## Gap between filled and empty levels and defect formation energy of point defects in crystals that contain sulfur

The following table contains calculated values of the gap between filled and empty levels and defect formation energy for 10 point defects in crystals that contain sulfur. The calculations were carried out in VASP with PBE+D3(BJ).

```
crystal,crystal structure,defect,gap between filled and empty levels (eV),defect formation energy (eV)
Mo2SeS3,P3m1,"S-on-Se antisite, cell of 24 atoms",0.74,-0.6
WMo3S8,P-6m2,"W-on-Mo antisite (site 2 of 2), cell of 48 atoms",0.78,0.2
WMo3Se2S6,P3m1,"Se-on-S antisite (site 4 of 6), cell of 36 atoms",0.41,0.6
ZrS2,CdI2 type,"S-on-Zr antisite, −4.5% biaxial strain in the (0001) plane, cell of 27 atoms",0.49,1.1
InS,R3m,"In vacancy (site 2 of 2), cell of 27 atoms",0.00,1.6
GeSnSe3S,P3m1,"S-on-Sn antisite, cell of 24 atoms",0.00,2.2
WSeS,P-6m2,"S interstitial, cell of 25 atoms",0.55,2.7
WMoS4,Pm,"S vacancy (site 2 of 4), cell of 35 atoms",0.49,3.3
HfS2,CdI2 type,"S interstitial, −1% biaxial strain in the (0001) plane, cell of 28 atoms",0.85,4.2
W3MoS8,Pmm2,"S-on-W antisite (site 1 of 3), cell of 24 atoms",0.00,5.7
```

The values of the gap between filled and empty levels and of the defect formation energy show no evident relation to each other in this table. For the defect energies, neutral defects were assumed, and atoms were taken as exchanged with the pure elements.